## Table of density, Debye temperature and elastic constant C11 for crystals that contain sodium

Below you find the density, Debye temperature and elastic constant C11 of 6 crystals that contain sodium. None of these values were measured. They were calculated with r2SCAN in GPAW.

| crystal | density (g/cm³) | elastic Debye temperature (K) | C11 (GPa) |
|---|---|---|---|
| Na3BiSe4 (I-43m) | 4.60 | 95 | 33.5 |
| NaAlCd2Te4 (I-42m) | 4.71 | 157 | 48.6 |
| NaSnSb (P6_3mc) | 4.59 | 192 | 60.0 |
| NaGaSe2 (I-42d) | 3.93 | 169 | 67.0 |
| NaCuSe (P4/nmm) | 4.88 | 273 | 95.2 |
| NaBeAs (P6_3/mmc) | 3.15 | 426 | 165.3 |

Let us start with the elastic constant C11. NaBeAs has the highest elastic constant C11 in the table, at 165.3 GPa. Na3BiSe4 has the lowest, at 33.5 GPa. There is a tendency in the table. Crystals with a higher Debye temperature generally show a higher elastic constant C11. It holds for most crystals, but not necessarily for all. Not every crystal follows this trend. Compare NaSnSb with NaGaSe2. NaSnSb has the higher Debye temperature of the two, 192 K against 169 K. Yet its elastic constant C11 is lower, 60.0 GPa against 67.0 GPa.